### Crystals that contain magnesium: band gap and effective electron mass

We look at 8 crystals that contain magnesium. Their band gap and effective electron mass were calculated with PBEsol. The code was GPAW. The mean atomic mass does not depend on the method. It follows from the formula.

```
crystal,mean atomic mass (u),band gap (eV),electron mass (mₑ)
Mg2BrCl3 (P-6m2),39,2.85,0.362
Mg2SnS3 (P-3m1),44,0.94,0.375
Mg2TiGeO6 (R3),27,3.28,1.353
MgZn2CdS4 (I-42m),49,1.99,0.182
Mg2SiO4 (Imma),20,4.66,0.389
Mg5Cd3S8 (Cmm2),45,2.22,0.220
Mg4Si3GeSe12 (R3),60,0.30,0.177
MgCuHBr2 (P2/m),50,1.39,0.445
```

As a rule, a larger band gap comes with a lower mean atomic mass. The rule is not strict. The tendency does not hold for MgZn2CdS4 and Mg2SnS3. The band gap is 1.99 eV for MgZn2CdS4 and 0.94 eV for Mg2SnS3. The mean atomic mass is 49 u for MgZn2CdS4 and 44 u for Mg2SnS3, so higher for MgZn2CdS4. The largest band gap in the table belongs to Mg2SiO4. The smallest belongs to Mg4Si3GeSe12. With PBEsol, calculated band gaps are usually too small compared with measurement.